This table covers minimum optical phonon frequency and volume per atom for 8 crystals of space group P4/mmm. The numbers come from calculations. They were run in Quantum ESPRESSO with PBEsol.

```
crystal    min. optical phonon at Γ (cm⁻¹)  volume per atom (Å³)
BaZrAl2O6                             −255                  10.5
AgAu                                   102                  16.7
Ge2SeS                                −113                  20.3
MgZnO2                                 182                   9.5
Na2CaOF2                               105                  16.4
Ba6SbPN2                              −187                  31.3
InAlN2                                −100                  10.7
Ba2SeS                                  56                  33.6
```

There is no clear trend between the volume per atom and the minimum optical phonon frequency. High and low values are mixed. Among these crystals, Ba2SeS has the largest volume per atom. MgZnO2 has the smallest one. Look at the negative entries in this table. A negative frequency here stands for an imaginary one. An imaginary frequency means the structure is not stable in this form.